The table below lists minimum optical phonon frequency, elastic constant C11 and density for 11 crystals that contain silver, all calculated with PET-OMAD-S in UPET.

\begin{tabular}{lrrrr}
\hline
crystal & structure & min. optical phonon at Γ (cm⁻¹) & C11 (GPa) & density (g/cm³) \\
\hline
LiLaAg2 & P4/mmm & -40.50 & 78.36 & 6.55 \\
Ag2HgSiTe4 & I-42m & 21.75 & 57.16 & 6.43 \\
La2ZnAgSb4 & P-4m2 & 36.54 & 101.86 & 7.73 \\
SrAg2Ge2 & I4/mmm & 50.57 & 115.48 & 7.16 \\
Lu4Ag2AuRu & R-3m & 52.44 & 144.30 & 12.32 \\
AgBiTe2 & R-3m & 65.16 & 76.99 & 8.44 \\
AgAu2Sn & P-6m2 & 78.38 & 85.13 & 12.19 \\
Li2InAg & Heusler & 84.75 & 47.74 & 6.01 \\
YAg2Sn & Heusler & 95.63 & 77.65 & 8.53 \\
AgAu & P4/mmm & 99.04 & 201.13 & 15.11 \\
AlAgGe & half-Heusler & 115.58 & 78.00 & 6.04 \\
\hline
\end{tabular}

For density, the range runs from 6.01 g/cm³ for Li2InAg up to 15.11 g/cm³ for AgAu. In most cases a higher elastic constant C11 goes along with a higher density. The trend breaks for LiLaAg2 and AgBiTe2. With 78.36 GPa against 76.99 GPa, the elastic constant C11 of LiLaAg2 is higher, while its density of 6.55 g/cm³ is lower than the 8.44 g/cm³ of AgBiTe2. Likewise, SrAg2Ge2 has a higher elastic constant C11 than YAg2Sn (115.48 GPa against 77.65 GPa), but a density that is lower (7.16 g/cm³ against 8.53 g/cm³). Averaged over the 3 crystals that contain gold, the density is 13.21 g/cm³. The others average 7.11 g/cm³. The phonon table follows the usual convention of writing imaginary frequencies as negative numbers. Any such entry means this form of the structure is not stable.